For 12 crystals of three elements, we calculated the formation energy and effective hole mass with WC as implemented in GPAW. The mean atomic mass in the table is not a result of the calculations. It follows directly from the chemical formula.

```
crystal     structure  formation energy (eV/atom)  mean atomic mass (u)  hole mass (mₑ)
YTaO4            Cmmm                     -3.1978                  55.6           2.305
SnSiO4           Cmmm                     -2.1096                  35.1           1.349
LiGaSe2         I-42d                     -0.8835                  58.7           0.428
NbRhGe   half-Heusler                     -0.5941                  89.5           0.408
NbRhPb   half-Heusler                     -0.1796                 134.3           0.433
Ba3SnO4          Amm2                     -2.2867                  74.3           0.637
RuTeSe         Pmn2_1                     -0.4048                 102.5           0.501
TiSi5N8         F-43m                     -1.0554                  21.5           0.837
ScTaO4           Cmmm                     -3.2056                  48.3           2.088
YGaN2            R-3m                     -0.9222                  46.7           0.683
YScO3            P3m1                     -3.5690                  36.4           0.884
Al3As2P            Cm                     -0.5006                  43.6           0.266
```

In most cases, the crystals with the higher formation energy have the smaller effective hole mass. YTaO4 and YScO3 run against this tendency. YTaO4 has the higher formation energy of the two (-3.1978 eV/atom against -3.5690 eV/atom), yet its effective hole mass is larger (2.305 mₑ against 0.884 mₑ).

The comparison of NbRhPb with NbRhGe also departs from the tendency. The formation energy is -0.1796 eV/atom for NbRhPb and -0.5941 eV/atom for NbRhGe, so it is higher for NbRhPb. The effective hole mass of NbRhPb, 0.433 mₑ, is nonetheless larger than the 0.408 mₑ obtained for NbRhGe. For the 5 crystals that contain oxygen, the mean effective hole mass is 1.453 mₑ. The remaining crystals average 0.508 mₑ. Of all crystals listed, YTaO4 has the largest effective hole mass (2.305 mₑ), while Al3As2P has the smallest effective hole mass (0.266 mₑ).